Listed here are 14 point defects in crystals that contain hafnium with their maximum shift of a host atom, gap between filled and empty levels and outward shift of the neighbours. The values were calculated with r2SCAN, using VASP.

```
crystal,crystal structure,defect,max. shift of a host atom (Å),gap between filled and empty levels (eV),mean outward shift of neighbours (Å)
HfGe2SnO8,I-4,"Hf-on-Ge antisite (site 1 of 2), cell of 24 atoms",0.39,3.48,0.203
ZrHfTi2O8,P2,"Zr-on-Ti antisite (site 2 of 2), cell of 24 atoms",0.15,3.47,0.094
ZrHf2GeO8,P2/m,"Zr-on-Hf antisite, cell of 24 atoms",0.03,3.15,0.019
ZrHfGe2O8,I-4,"Ge vacancy (site 1 of 2), cell of 23 atoms",0.14,1.19,0.128
HfSeS,–,"S-on-Se antisite, sheet, cell of 36 atoms",0.03,1.14,-0.010
Hf2Si3C5,P3m1,"Si-on-C antisite (site 4 of 5), cell of 30 atoms",0.29,1.06,0.276
ZrHf3O8,P-42m,"Hf vacancy (site 2 of 2), cell of 23 atoms",0.27,1.00,0.042
HfTiO4,P2_1,"O vacancy (site 4 of 4), cell of 23 atoms",0.12,0.82,0.019
HfSnS4,Imma,"Hf-on-Sn antisite, cell of 24 atoms",0.07,0.53,-0.028
Zr2HfS6,P-3m1,"Zr-on-Hf antisite, cell of 36 atoms",0.03,0.18,0.018
HfTiS4,Pc,"S vacancy (site 1 of 4), cell of 23 atoms",0.63,0.02,0.189
Zr3HfO8,Pmm2,"Zr vacancy (site 1 of 2), cell of 23 atoms",0.28,0.00,0.212
HfPdSi,Pnma,"Pd-on-Hf antisite, cell of 24 atoms",0.08,0.00,-0.017
ZrHf2Se6,–,"Se vacancy (next to 2 Hf and 1 Zr), sheet, cell of 26 atoms",0.34,0.00,0.332
```

The outward shift of the neighbours is largest for the Se vacancy in ZrHf2Se6 and smallest for the Hf-on-Sn antisite in HfSnS4, the two values being 0.332 Å and -0.028 Å. Crystals with a larger maximum shift of a host atom tend to have a larger outward shift of the neighbours as well, although the relation is not strict. One exception is the S vacancy in HfTiS4: its maximum shift of a host atom of 0.63 Å is larger than the 0.29 Å of the Si-on-C antisite in Hf2Si3C5, but its outward shift of the neighbours, 0.189 Å, is smaller than that of the Si-on-C antisite in Hf2Si3C5, 0.276 Å. The Pd-on-Hf antisite in HfPdSi and the Zr-on-Hf antisite in ZrHf2GeO8 also depart from the tendency: the Pd-on-Hf antisite in HfPdSi has the larger maximum shift of a host atom (0.08 Å against 0.03 Å), yet its outward shift of the neighbours of -0.017 Å is smaller than the 0.019 Å of the Zr-on-Hf antisite in ZrHf2GeO8.